Calculations with r2SCAN in the unnamed code have now been completed for 9 crystals of space group Pmn2_1, and the table presents the resulting band gap and Debye temperature.

| crystal | band gap (eV) | elastic Debye temperature (K) |
|---|---|---|
| PdPtSi2 | 0.00 | 375 |
| FeSbI | 0.55 | 318 |
| OsTeSe | 0.74 | 351 |
| FePI | 0.65 | 395 |
| TiVO4 | 0.00 | 507 |
| Ge7C | 0.00 | 398 |
| FeAsI | 0.61 | 359 |
| NbVO4 | 0.00 | 482 |
| NiPtSi2 | 0.00 | 414 |

Where the band gap is larger, the Debye temperature is usually lower. The comparison of FePI with FeSbI runs against this tendency. Although the band gap of FePI is larger, at 0.65 eV compared with 0.55 eV, its Debye temperature of 395 K is higher than the 318 K of FeSbI. A distinction can be drawn between the 3 crystals that contain iron, with a mean Debye temperature of 357 K, and the rest, with 421 K.